The table below summarises the density of states near the Fermi level and defect formation energy of 8 point defects in crystals that contain platinum. All values were obtained from LDA calculations performed in Quantum ESPRESSO.

```json
[
  {"crystal": "NiPtSi2", "crystal structure": "P4mm", "defect": "Si vacancy (next to 2 Ni, 4 Pt and 4 Si), cell of 31 atoms", "DOS within 0.4 eV of the Fermi level (states/eV per atom)": 0.19, "defect formation energy (eV)": 0.72},
  {"crystal": "PdPtSi2", "crystal structure": "Pmn2_1", "defect": "Si vacancy (site 2 of 2), +1.6% biaxial strain in the (001) plane, cell of 31 atoms", "DOS within 0.4 eV of the Fermi level (states/eV per atom)": 0.24, "defect formation energy (eV)": 1.40},
  {"crystal": "In2Pt10AsP", "crystal structure": "Pmmm", "defect": "P-on-In antisite, cell of 28 atoms", "DOS within 0.4 eV of the Fermi level (states/eV per atom)": 0.32, "defect formation energy (eV)": 2.09},
  {"crystal": "TiPd2PtSi4", "crystal structure": "Pm", "defect": "Pd-on-Ti antisite, cell of 32 atoms", "DOS within 0.4 eV of the Fermi level (states/eV per atom)": 0.38, "defect formation energy (eV)": 1.23},
  {"crystal": "Al5Ni2Cu2Pt", "crystal structure": "P3m1", "defect": "Al vacancy (next to 6 Al, 1 Cu and 4 Ni), cell of 29 atoms", "DOS within 0.4 eV of the Fermi level (states/eV per atom)": 0.39, "defect formation energy (eV)": 2.75},
  {"crystal": "YCu4Pt", "crystal structure": "F-43m", "defect": "Cu-on-Y antisite, cell of 24 atoms", "DOS within 0.4 eV of the Fermi level (states/eV per atom)": 0.42, "defect formation energy (eV)": 3.06},
  {"crystal": "YPt2", "crystal structure": "cubic Laves", "defect": "N interstitial, cell of 25 atoms", "DOS within 0.4 eV of the Fermi level (states/eV per atom)": 0.57, "defect formation energy (eV)": 0.62},
  {"crystal": "FeNi3Pt4", "crystal structure": "P-4m2", "defect": "Fe-on-Ni antisite (next to 4 Ni and 8 Pt), cell of 32 atoms", "DOS within 0.4 eV of the Fermi level (states/eV per atom)": 1.21, "defect formation energy (eV)": -0.22}
]
```

The Cu-on-Y antisite in YCu4Pt shows the highest defect formation energy of the set (3.06 eV). At the other end lies the Fe-on-Ni antisite in FeNi3Pt4, with -0.22 eV. The defect formation energy and the density of states near the Fermi level do not appear to be related in any systematic way here.

Energies are quoted for neutral defects, with the pure elements serving as the reference for exchanged atoms.